Calculated maximum zone-centre phonon frequency without LO shift and density of crystals of space group Cm that contain nitrogen

Calculations with MACE-MPA-0, carried out in MACE 0.3.16, provide the maximum zone-centre phonon frequency without LO shift and density of the 7 crystals of space group Cm that contain nitrogen listed below.

```
crystal     max. phonon at Γ, no LO shift (cm⁻¹)  density (g/cm³)
Ta2W3N5                                      495           15.871
TiNbMo2N4                                    546            7.707
Al3Ga3PN5                                    708            4.278
ZrNb2WN4                                     509            9.639
Cr7MoN8                                      533            6.995
ScGaBN3                                      797            4.513
Sc3Ga2InN6                                   589            5.911
```

At 15.871 g/cm³, the density of Ta2W3N5 is the highest in this set. That of Al3Ga3PN5, at 4.278 g/cm³, is the lowest. The data indicate that density and maximum zone-centre phonon frequency without LO shift tend to move in opposite directions. A higher density is mostly accompanied by a lower maximum zone-centre phonon frequency without LO shift. The tendency is not followed by TiNbMo2N4 and Cr7MoN8. Here TiNbMo2N4 has the higher density, 7.707 g/cm³ compared with 6.995 g/cm³, while its maximum zone-centre phonon frequency without LO shift of 546 cm⁻¹ is higher than the value of 533 cm⁻¹ for Cr7MoN8. For the 3 crystals in the table that contain gallium, the mean density amounts to 4.901 g/cm³. The remaining crystals average 10.053 g/cm³.

Calculations of this kind do not establish whether all of these crystals can be made, and some of them exist only on paper.